**Band gap and maximum atomic spin moment for a set of films that contain oxygen**

This table covers 10 films that contain oxygen. For each, it gives the band gap and maximum atomic spin moment, calculated with r2SCAN+rVV10 in the unnamed plane-wave code. Before these calculations, all structures had been relaxed with r2SCAN.

| crystal | crystal structure | film | band gap (eV) | max. spin moment of an atom (μB) |
|---|---|---|---|---|
| Sr2VO4(001) | I4/mmm | 6.3 Å | 0.0 | 0.77 |
| NbNiO4(001) | P2/c | 7.5 Å | 0.4 | 0.89 |
| VO2(100) | Pnma | 18.5 Å | 0.0 | 1.00 |
| TiRuO4(010) | Cmmm | 13.2 Å | 0.0 | 1.11 |
| Mg4NiO5(100) | C2/m | 4.3 Å | 0.0 | 1.21 |
| NbVO4(110) | I4_1md | 9.4 Å | 0.4 | 1.46 |
| CrIn2TeO8(010) | Cmmm | 6.9 Å | 0.4 | 1.80 |
| La2CoCuO6(11-20) | R-3 | 5.5 Å | 0.0 | 2.04 |
| TaCrO4(110) | I4_1md | 4.6 Å | 1.8 | 2.34 |
| Ba2FeBiO6(110) | Fm-3m | 11.7 Å | 0.0 | 2.87 |

We find no clear link between maximum atomic spin moment and band gap in these crystals. The maximum atomic spin moment ranges from 0.77 μB for Sr2VO4(001) to 2.87 μB for Ba2FeBiO6(110).